We calculated the minimum direct gap and electron affinity of 7 sheets that contain antimony with PBEsol+D3(BJ) in SIESTA. The results are collected in the table. The crystal structures were relaxed beforehand with PBE+D3(BJ).

```json
[
  {"crystal": "BiSbTe3", "form": "parallel, Te over Te", "minimum direct gap (eV)": 0.851, "electron affinity (eV)": 4.244},
  {"crystal": "Sb2Te2Se", "form": "single layer", "minimum direct gap (eV)": 0.981, "electron affinity (eV)": 4.256},
  {"crystal": "Sb2Se3", "form": "3 layers", "minimum direct gap (eV)": 0.862, "electron affinity (eV)": 4.323},
  {"crystal": "BiSb5Te9", "form": "2 layers", "minimum direct gap (eV)": 0.469, "electron affinity (eV)": 4.343},
  {"crystal": "BiSb3Te4Se2", "form": "single layer", "minimum direct gap (eV)": 1.042, "electron affinity (eV)": 4.373},
  {"crystal": "BiSbTe2Se", "form": "single layer", "minimum direct gap (eV)": 1.177, "electron affinity (eV)": 4.468},
  {"crystal": "BiSbTeSe2", "form": "single layer", "minimum direct gap (eV)": 1.214, "electron affinity (eV)": 4.732}
]
```

Of the crystals listed, BiSbTeSe2 has the largest electron affinity (4.732 eV) and BiSbTe3 the smallest (4.244 eV). The minimum direct gap and the electron affinity tend to rise together: a larger minimum direct gap usually comes with a larger electron affinity. Sb2Te2Se does not follow this tendency: its minimum direct gap is larger than that of BiSb5Te9 (0.981 eV compared with 0.469 eV), yet its electron affinity is smaller (4.256 eV compared with 4.343 eV).